You'll find 7 crystals of space group P1 that contain germanium listed below together with their lattice parameter c, shear modulus, volume per atom and bulk modulus, each calculated with GFN1-xTB using tblite.

```
crystal      c (Å)  shear modulus (GPa)  volume per atom (Å³)  bulk modulus (GPa)
Si8GeSnC10   7.147               126.02                  11.5               195.2
HfSi4GeN8    5.930                54.14                  11.3               173.5
ZrSi4GeN8    5.923                43.01                  11.2               159.3
Si10GeSnC8   9.026                88.54                  13.4               157.6
Co2Ni2Si3Ge  6.267                51.27                  12.9               124.5
Si4Ge6SnPb   7.164                32.18                  25.1                69.9
Si3Ge5SnPb   7.216                31.33                  25.4                69.8
```

The lattice parameter c ranges from 5.923 Å for ZrSi4GeN8 up to 9.026 Å for Si10GeSnC8. Broadly, the larger the volume per atom, the larger the lattice parameter c, though the rule is not strict.

Co2Ni2Si3Ge goes against this: its volume per atom is larger than that of Si8GeSnC10 (12.9 Å³ against 11.5 Å³), yet its lattice parameter c is smaller (6.267 Å against 7.147 Å). Split the table into the 4 crystals that contain tin and the rest, and the mean lattice parameter c is 7.638 Å in the first group and 6.040 Å in the second.